### Calculated elastic constant C33 and transverse speed of sound of crystals of space group P-6m2

All values in the table were calculated with PET-MAD-S 1.6 using UPET. They cover the elastic constant C33 and transverse speed of sound of 10 crystals of space group P-6m2.

```
crystal	C33 (GPa)	transverse speed of sound (km/s)
InAu2Sb	140.5	1.47
RbSr2AsI2	42.5	1.54
KSnPBr2	67.8	1.96
Ba3SeS2	81.6	2.22
BaAlSn	56.5	2.37
HfWN2	551.9	3.35
Nb2SeS	281.9	3.39
HfNb2WN4	531.7	3.72
TaMoC2	588.6	3.77
Sc2TaNbN4	495.1	4.79
```

Across the table, transverse speed of sound and elastic constant C33 largely rise together. The trend does not hold for BaAlSn compared with InAu2Sb. With a transverse speed of sound of 2.37 km/s against 1.47 km/s, BaAlSn still has the lower elastic constant C33, 56.5 GPa against 140.5 GPa. Of all entries, the transverse speed of sound is highest for Sc2TaNbN4, at 4.79 km/s, and lowest for InAu2Sb, at 1.47 km/s.